This brief covers 9 point defects in crystals that contain nitrogen. For each, it gives outward shift of the neighbours, maximum shift of a host atom and defect formation energy. The values come from PBEsol calculations run in VASP.

```
crystal     crystal structure                                               defect  mean outward shift of neighbours (Å)  max. shift of a host atom (Å)  defect formation energy (eV)
Hf3C2N                 I4/mmm                    C-on-N antisite, cell of 30 atoms                                   0.0                          0.011                          2.01
HfTiNbN3                 I4mm                  Nb-on-Ti antisite, cell of 30 atoms                                   0.0                          0.077                          1.32
Sc3AlN4                  C2/m  N vacancy (next to 1 Al and 5 Sc), cell of 31 atoms                                   0.1                          0.108                          3.52
Ge2SnN4                  Imma                  Ge-on-Sn antisite, cell of 28 atoms                                  −0.1                          0.113                         −0.77
HfTi2CN2                 Imm2                         Hf vacancy, cell of 29 atoms                                   0.1                          0.134                          5.27
SiGe5N8                  R-3m           Ge vacancy (4-fold site), cell of 27 atoms                                   0.2                          0.179                          8.33
Ga5InN6                    R3           Ga vacancy (site 2 of 3), cell of 23 atoms                                   0.2                          0.203                          7.62
AlIn5N6                    R3           In vacancy (site 1 of 3), cell of 23 atoms                                   0.3                          0.338                          6.30
HfSi3Ge2N8                 C2           Si vacancy (site 1 of 2), cell of 27 atoms                                  −0.5                          1.689                          6.10
```

No crystal here exceeds the Si vacancy in HfSi3Ge2N8 in maximum shift of a host atom, at 1.689 Å. None falls below the C-on-N antisite in Hf3C2N, at 0.011 Å. The trend is positive. A larger maximum shift of a host atom usually comes with a higher defect formation energy.

Not every pair fits. For the Si vacancy in HfSi3Ge2N8, the maximum shift of a host atom is 1.689 Å, larger than the 0.179 Å of the Ge vacancy in SiGe5N8. Its defect formation energy of 6.10 eV is lower than the 8.33 eV of the Ge vacancy in SiGe5N8. One more case is the Ge-on-Sn antisite in Ge2SnN4 against the C-on-N antisite in Hf3C2N. For maximum shift of a host atom, the Ge-on-Sn antisite in Ge2SnN4 has 0.113 Å and the C-on-N antisite in Hf3C2N has 0.011 Å. For defect formation energy, the Ge-on-Sn antisite in Ge2SnN4 has −0.77 eV and the C-on-N antisite in Hf3C2N has 2.01 eV. The Ge-on-Sn antisite in Ge2SnN4 thus combines the larger maximum shift of a host atom with the lower defect formation energy. Split the table by whether the crystals contain germanium. The 3 that do average 0.660 Å in maximum shift of a host atom. The rest average 0.145 Å. The defect energies are for neutral defects. Atoms are exchanged with the pure elements.